Point defects in crystals that contain copper and their change in volume per atom, substitution energy and distance to the site's neighbours

For 6 point defects in crystals that contain copper, the table gives the change in volume per atom, substitution energy and distance to the site's neighbours. The calculations used PBEsol as implemented in VASP 6.6.1.

| crystal | crystal structure | defect | change in volume (%) | substitution energy (eV) | mean distance to neighbours (Å) |
|---|---|---|---|---|---|
| NiCu | P4/mmm | Ag-doped, cell of 32 atoms | 1.901 | 0.454 | 2.561 |
| BaCu2AsP | I4mm | Sn-doped, cell of 25 atoms | 1.404 | 0.597 | 2.614 |
| Al3Cu | P-3m1 | Ga-doped, cell of 36 atoms | −0.025 | 0.078 | 2.764 |
| LaCoCuSi2 | I-4m2 | Mn-doped, cell of 25 atoms | 1.028 | 0.540 | 2.450 |
| TiNbAl5Cu | P4/mmm | Zr-doped, cell of 32 atoms | 1.487 | −0.134 | 2.902 |
| Na2TiCuS4 | P-6m2 | V-doped, cell of 32 atoms | −1.014 | 0.967 | 2.224 |

There is a tendency for the distance to the site's neighbours to decrease as the substitution energy increases. The tendency does not hold for Sn-doped BaCu2AsP and Ag-doped NiCu. Although the substitution energy of Sn-doped BaCu2AsP is higher (0.597 eV against 0.454 eV), its distance to the site's neighbours is larger (2.614 Å against 2.561 Å). Zr-doped TiNbAl5Cu has the largest distance to the site's neighbours, at 2.902 Å, and V-doped Na2TiCuS4 the smallest, at 2.224 Å.